## Calculated Young's modulus and volume per atom of crystals of three elements

For this exercise we take 13 crystals of three elements and tabulate their Young's modulus and volume per atom, values that were calculated with PET-MAD-S 1.6 using UPET.

| crystal | structure | Young's modulus (GPa) | volume per atom (Å³) |
|---|---|---|---|
| KNa2S3 | Amm2 | 28.39 | 25.1 |
| Ta4SiC3 | P6_3/mmc | 283.78 | 12.3 |
| BaHF | half-Heusler | 63.51 | 20.1 |
| NbAlC | R3m | 223.18 | 12.7 |
| Si2Ge3Pb | Imm2 | 90.19 | 24.3 |
| Ta2WN3 | P-62m | 439.64 | 11.2 |
| InAuPd2 | P-3m1 | 94.07 | 17.3 |
| Ga5AsN4 | I-4m2 | 175.45 | 13.2 |
| ZnCd2Pd | Pmm2 | 64.48 | 17.3 |
| SiSn3Se8 | C2/m | 53.41 | 25.4 |
| TaMoN2 | C2/m | 421.85 | 10.4 |
| CaLiMg2 | P4/mmm | 38.22 | 25.9 |
| Zr2SeS | Imm2 | 198.56 | 19.2 |

The volume per atom is largest for CaLiMg2, at 25.9 Å³, and smallest for TaMoN2, at 10.4 Å³. There is a general tendency for the Young's modulus to be lower in crystals whose volume per atom is larger, even if not every pair follows it. One exception is Zr2SeS compared with InAuPd2. Its volume per atom of 19.2 Å³ exceeds the 17.3 Å³ of InAuPd2, while its Young's modulus of 198.56 GPa is higher than the 94.07 GPa of InAuPd2. If we split the table, the 3 crystals that contain tantalum come to a mean volume per atom of 11.3 Å³, and the remaining ones to 20.1 Å³.